Computed effective hole mass and minimum direct gap of crystals of space group P4/nmm

The following data cover 6 crystals of space group P4/nmm. For each, the table gives the effective hole mass and minimum direct gap, calculated with GLLB-SC in GPAW. All structures were first relaxed with r2SCAN. Only then were the listed properties calculated, with a different method.

```
crystal  hole mass (mₑ)  minimum direct gap (eV)
PbHCl              0.48                      3.7
ZrSO               0.54                      1.8
PbBrCl             0.77                      4.8
GeClF              0.87                      4.8
PbClF              1.09                      6.0
BaClF              1.94                      9.5
```

Broadly, the minimum direct gap follows the effective hole mass: a larger effective hole mass mostly goes with a larger minimum direct gap. One exception is ZrSO. Its effective hole mass is larger than that of PbHCl (0.54 mₑ against 0.48 mₑ), yet its minimum direct gap is smaller (1.8 eV against 3.7 eV). The largest minimum direct gap in the table belongs to BaClF (9.5 eV). The smallest minimum direct gap belongs to ZrSO (1.8 eV).